# Young's modulus and transverse speed of sound of crystals that contain oxygen

Here we give the Young's modulus and transverse speed of sound for 12 crystals that contain oxygen. These are calculated values, obtained with r2SCAN+D3(BJ)-ATM in the unnamed code.

\begin{tabular}{lrr}
\hline
crystal & Young's modulus (GPa) & transverse speed of sound (km/s) \\
\hline
Al2O3 (R-3c) & 413.8 & 6.46 \\
HfSi3O8 (P2/m) & 444.2 & 5.41 \\
Li3Al2GaO6 (C2/m) & 262.2 & 5.15 \\
GeO2 (rutile) & 376.5 & 4.90 \\
Ba2NbAlO6 (P4/mmm) & 282.4 & 4.25 \\
Ba2TaAlO6 (P4/mmm) & 291.9 & 3.98 \\
SrCaHf2O6 (Cmmm) & 263.3 & 3.82 \\
SnO2 (rutile) & 255.9 & 3.77 \\
Mg3ZnSn2O8 (R-3m) & 178.4 & 3.57 \\
Mg2Zn3CdO6 (P31m) & 107.5 & 2.78 \\
MgZn3Cd2O6 (P31m) & 86.7 & 2.33 \\
KBa4Bi3O (I4/mcm) & 43.7 & 1.72 \\
\hline
\end{tabular}

At the two ends of the Young's modulus range stand HfSi3O8, at the top with 444.2 GPa, and KBa4Bi3O, at the bottom with 43.7 GPa. On the whole, the higher the transverse speed of sound, the higher the Young's modulus. The rule does not hold for every pair. Although Li3Al2GaO6 has the higher transverse speed of sound (5.15 km/s, compared with 3.98 km/s for Ba2TaAlO6), its Young's modulus of 262.2 GPa is lower than the 291.9 GPa of Ba2TaAlO6.